The following 12 films with (110) faces that contain oxygen were calculated with r2SCAN, using VASP. For each crystal the table shows the band gap and ionisation energy. The crystal structures had been relaxed with LDA before these calculations.

\begin{tabular}{lrrrr}
\hline
crystal & crystal structure & film & band gap (eV) & ionisation energy (eV) \\
\hline
SiO2(110) & C222\_1 & 4.3 Å & 6.400 & 8.773 \\
NbBO4(110) & I4\_1/amd & 8.7 Å & 3.206 & 8.208 \\
TiO2(110) & P4\_2/mnm & 6.4 Å & 2.844 & 7.879 \\
HfO2(110) & rutile & 10.1 Å & 3.336 & 7.261 \\
Si2N2O(110) & – & 14 Å, N at the surface & 4.330 & 6.941 \\
ZrHfO4(110) & I4\_1/a & 7.1 Å & 4.047 & 5.950 \\
CdO(110) & zinc blende & 10.6 Å & 0.629 & 5.860 \\
Si6SbN5O3(110) & – & 14 Å, Sb at the surface & 0.839 & 5.172 \\
MgZnO2(110) & P4/mmm & 12.6 Å & 2.010 & 4.502 \\
CaO(110) & rock salt & 13.3 Å & 2.687 & 3.737 \\
SrO(110) & rock salt & 7.2 Å & 2.303 & 3.248 \\
CsKO(110) & half-Heusler & 11.7 Å & 1.408 & 2.183 \\
\hline
\end{tabular}

The band gap and the ionisation energy tend to go together in this table: a larger band gap usually comes with a higher ionisation energy. Compare SrO(110) with CdO(110). Although SrO(110) has the larger band gap (2.303 eV versus 0.629 eV), its ionisation energy of 3.248 eV is lower than the 5.860 eV of CdO(110).